Listed here are 8 crystals that contain bismuth with their volume per atom and density, calculated at the LDA level using the unnamed plane-wave code. I obtained the mean atomic mass from the formula, not from the calculations.

```
crystal             volume per atom (Å³)  density (g/cm³)  mean atomic mass (u)
Li2BiAsO6 (P4/m)                  10.692            6.116                    39
Li2VBiO6 (P4/m)                   10.796            5.688                    37
LuTi2BiO6 (P4/mmm)                11.398            8.387                    58
BaBiO3 (C2/m)                     15.905            8.233                    79
Cu3Au3Bi2 (Amm2)                  17.791           13.995                   150
Bi2S3 (R-3)                       27.755            6.152                   103
Tl5Bi3 (I4/mcm)                   29.131           11.748                   206
In4Bi3Sb (P-43m)                  35.881            6.988                   151
```

Where one crystal has a higher density than another, its mean atomic mass is in most cases higher too. Compared with Bi2S3, LuTi2BiO6 has a higher density, 8.387 g/cm³ against 6.152 g/cm³. Its mean atomic mass, however, is lower: 58 u for LuTi2BiO6 and 103 u for Bi2S3. Density is mean atomic mass over volume per atom, so the heavier atoms of Bi2S3 are outweighed by its volume per atom of 27.755 Å³, compared with 11.398 Å³ for LuTi2BiO6. This makes Bi2S3 the less dense crystal. Crystals that contain oxygen, of which there are 4, average 7.106 g/cm³ in density, while the others average 9.721 g/cm³. The density ranges from 5.688 g/cm³ for Li2VBiO6 to 13.995 g/cm³ for Cu3Au3Bi2. Measured volumes are usually slightly larger than those from LDA, and the calculated densities are accordingly slightly too high.